### Crystals of space group Cmc2_1 compared by net spin moment per atom, formation energy and band gap on the k-point mesh

Using PBE+U in VASP, net spin moment per atom, formation energy and band gap on the k-point mesh were calculated for 14 crystals of space group Cmc2_1, and the table gives the results. Gaps under 0.1 eV are given as zero.

```
crystal     net moment per atom (μB)  formation energy (eV/atom)  gap on the k-point mesh (eV)
Cr2Pb3O7                        0.00                      -1.765                          0.59
VCoO3F                          0.00                      -2.040                          1.09
NaNiAgO2                        0.00                      -0.887                          0.62
Ta2MnBi2O9                      0.00                      -2.608                          2.89
Cs2VCuO4                        0.00                      -2.001                          1.99
Mn2Tl2O5                        0.00                      -1.401                          0.00
SrMn4InO7                       0.04                      -2.071                          0.00
SrInCo4O7                       0.08                      -1.704                          0.60
ScV3FeO8                        0.15                      -2.625                          1.20
BaNb2V2O9                       0.29                      -2.876                          1.14
LaCo2Bi2O7                      0.42                      -1.962                          0.00
La3FeO6                         0.50                      -3.368                          2.93
Li2VMn3O8                       0.86                      -2.180                          0.57
BaEuPbP2                        1.40                      -0.767                          0.36
```

No clear link between the net spin moment per atom and the formation energy can be seen here.